## Computed maximum atomic spin moment, change in volume per atom and distance to the site's neighbours of point defects in crystals that contain germanium

All 13 point defects in crystals that contain germanium in the table were calculated in GPAW with PBEsol, and the maximum atomic spin moment, change in volume per atom and distance to the site's neighbours given are the resulting values.

| crystal | crystal structure | defect | max. spin moment of an atom (μB) | change in volume (%) | mean distance to neighbours (Å) |
|---|---|---|---|---|---|
| Si2Ge3Sn | Imm2 | Ta-doped, cell of 30 atoms | 0.5 | −1.48 | 2.54 |
| VGe3 | Pm-3n | 25% Hf | 1.6 | 3.89 | 2.91 |
| SiGe | R3m | 25% Mn, +2.4% biaxial strain in the (0001) plane | 2.9 | −2.65 | 2.39 |
| Si3Ge3N8 | Pm | 6.25% Se | 0.1 | 3.45 | 2.43 |
| Co4SiGe3 | R3 | 12.5% Fe, −1% biaxial strain in the (0001) plane | 0.6 | 0.13 | 2.59 |
| Ru4SiGe3 | R3 | Co-doped, cell of 32 atoms | 0.7 | −0.77 | 2.72 |
| Ge3N4 | I-43d | C-doped, cell of 28 atoms | 0.2 | 1.08 | 1.91 |
| ZnGeSeC | I2_12_12_1 | 12.5% Li | 0.1 | 0.14 | 2.17 |
| GeC | P3m1 | 20% Sb | 0.2 | 12.07 | 2.39 |
| Si2GeN4 | Pm | S-doped, cell of 28 atoms | 0.1 | 2.38 | 2.27 |
| Si3GeO8 | Cmmm | Bi-doped, cell of 48 atoms | 0.2 | 5.11 | 2.10 |
| MnAlGe | P4/nmm | 25% Mg | 2.0 | 5.31 | 2.69 |
| MnTl2GeTe4 | I-42m | Sn-doped, cell of 32 atoms | 4.0 | 0.84 | 2.78 |

Crystals with a larger maximum atomic spin moment mostly show a larger distance to the site's neighbours as well, with some exceptions. Comparing SiGe with 25% Mn and Co4SiGe3 with 12.5% Fe shows an exception. The maximum atomic spin moment is larger for SiGe with 25% Mn (2.9 μB) than for Co4SiGe3 with 12.5% Fe (0.6 μB). The distance to the site's neighbours, however, is smaller for SiGe with 25% Mn (2.39 Å) than for Co4SiGe3 with 12.5% Fe (2.59 Å). Of the crystals in the table, 3 contain nitrogen. Their mean maximum atomic spin moment is 0.1 μB, while that of the others is 1.3 μB.